## Data brief: outward shift of the neighbours and maximum shift of a host atom of point defects in crystals that contain palladium

Using the unnamed code, PBEsol calculations were carried out for 8 point defects in crystals that contain palladium. The table holds their calculated outward shift of the neighbours and maximum shift of a host atom.

| crystal | crystal structure | defect | mean outward shift of neighbours (Å) | max. shift of a host atom (Å) |
|---|---|---|---|---|
| Ta2PdSe5 | – | Pd-on-Se antisite (next to 2 Pd and 2 Ta), sheet, cell of 32 atoms | 0.09 | 0.18 |
| Pd5GeSn | P4/mmm | Sn-on-Pd antisite (12-fold site), cell of 28 atoms | 0.03 | 0.16 |
| Co2PdPtSi4 | Pm | Si-on-Pd antisite, cell of 32 atoms | 0.00 | 0.14 |
| Pd4Pt | R-3m | Pt-on-Pd antisite (next to 9 Pd and 3 Pt), cell of 35 atoms | 0.00 | 0.01 |
| CuPd7 | Fm-3m | Pd vacancy (next to 12 Pd), cell of 31 atoms | -0.05 | 0.05 |
| CaNbPd6 | P4/mmm | Pd vacancy (next to 4 Nb and 8 Pd), cell of 31 atoms | -0.06 | 0.09 |
| YPdBi | half-Heusler | Y-on-Bi antisite, cell of 24 atoms | -0.08 | 0.08 |
| PdPt3Si4 | Pm | Pt vacancy (site 1 of 3), cell of 31 atoms | -0.10 | 0.22 |

The Pd-on-Se antisite in Ta2PdSe5 had the largest outward shift of the neighbours, at 0.09 Å, and the Pt vacancy in PdPt3Si4 the smallest, at -0.10 Å. In this set, the maximum shift of a host atom did not follow the outward shift of the neighbours in any clear way.